## Films with (001) faces: net spin moment per atom, work function and density of states near the Fermi level

The net spin moment per atom, work function and density of states near the Fermi level of 15 films with (001) faces were calculated with AM05 in SIESTA and are listed below. Structural relaxation was done separately, with PBEsol.

| crystal | crystal structure | film | net moment per atom (μB) | work function (eV) | DOS within 0.2 eV of the Fermi level (states/eV per atom) |
|---|---|---|---|---|---|
| Fe(001) | bcc | 8.4 Å | 2.58 | 3.6 | 1.3 |
| FeCo(001) | – | 8 Å, Fe at the surface | 2.18 | 4.6 | 1.4 |
| MnCo(001) | – | 8 Å, Mn at the surface | 2.08 | 4.6 | 2.0 |
| FeCo3(001) | C2/c | 4.0 Å | 1.86 | 4.8 | 1.3 |
| AlIn2Fe4(001) | – | 10 Å, In at the surface | 1.21 | 3.7 | 0.8 |
| CoPt(001) | Pmma | 13.7 Å | 1.17 | 5.3 | 1.2 |
| Al3Fe4(001) | – | 10 Å, Al at the surface | 1.11 | 3.4 | 0.8 |
| MnAs(001) | Pnma | 11.9 Å | 1.01 | 4.6 | 0.7 |
| CoRu(001) | – | 8 Å, Ru at the surface | 0.91 | 5.3 | 1.7 |
| MnSi(001) | P2_13 | 8.9 Å | 0.75 | 4.1 | 0.6 |
| TiCr2S4(001) | C2/m | 15.8 Å | 0.54 | 4.7 | 0.6 |
| Sr2VO4(001) | I4/mmm | 12.6 Å | 0.11 | 1.2 | 0.4 |
| TiAu2(001) | I4/mmm | 8.5 Å | 0.05 | 5.0 | 1.2 |
| TiWMoSi6(001) | – | 10 Å, Ti at the surface | 0.04 | 4.0 | 0.6 |
| GaMo4S8(001) | F-43m | 4.8 Å | 0.00 | 4.6 | 0.4 |

Fe(001) has the largest net spin moment per atom in the table, 2.58 μB, and GaMo4S8(001) the smallest, 0.00 μB. Crystals with a higher density of states near the Fermi level mostly have a larger net spin moment per atom as well. Counterexample: CoRu(001) and AlIn2Fe4(001). Density of states near the Fermi level: 1.7 states/eV per atom and 0.8 states/eV per atom. Net spin moment per atom: 0.91 μB and 1.21 μB. So CoRu(001) has the higher density of states near the Fermi level and yet the smaller net spin moment per atom. The 5 crystals that contain iron have a mean net spin moment per atom of 1.79 μB, the others one of 0.67 μB.